The following table contains calculated values of the volume per atom, maximum atomic spin moment and formation energy for 12 crystals that contain vanadium. The calculations were carried out in VASP with rev-vdW-DF2. The mean atomic mass is determined by the formula alone and does not come from the calculations.

| crystal | structure | volume per atom (Å³) | mean atomic mass (u) | max. spin moment of an atom (μB) | formation energy (eV/atom) |
|---|---|---|---|---|---|
| VCoTe4 | P-6m2 | 24.169 | 103.38 | 0.7 | -0.187 |
| V2WMoS8 | P-6m2 | 17.478 | 53.18 | 0.6 | -1.023 |
| VPt2Se6 | P-3m1 | 20.819 | 101.66 | 1.5 | -0.451 |
| HfVSeS3 | P3m1 | 20.163 | 67.43 | 1.1 | -1.194 |
| VWTe2S2 | P-6m2 | 21.030 | 92.35 | 0.7 | -0.548 |
| VPtTe2S2 | P2/m | 22.306 | 94.22 | 1.4 | -0.466 |
| VSnSe2S2 | P-3m1 | 21.663 | 65.29 | 1.1 | -0.569 |
| V2Ge2Te5 | P-3m1 | 25.747 | 98.35 | 2.0 | -0.099 |
| TaVO4 | P-4m2 | 10.009 | 49.31 | 1.8 | -2.659 |
| VI2Cl2 | Cmmm | 28.172 | 75.13 | 1.1 | -1.006 |
| VSnSe2S2 | P3m1 | 21.791 | 65.29 | 1.2 | -0.554 |
| ZrVSe4 | P-6m2 | 22.611 | 76.34 | 1.0 | -0.906 |

As a rule, the crystals with the higher mean atomic mass are also those with the higher formation energy. VI2Cl2 and VSnSe2S2 (P3m1) run against this tendency. Although VI2Cl2 has the higher mean atomic mass (75.13 u, compared with 65.29 u for VSnSe2S2 (P3m1)), its formation energy of -1.006 eV/atom is lower than the -0.554 eV/atom of VSnSe2S2 (P3m1). V2Ge2Te5 is found to have the highest formation energy in the table (-0.099 eV/atom), while TaVO4 has the lowest (-2.659 eV/atom). Calculations of this kind do not show whether all of these crystals can be made, and some of them exist only on paper.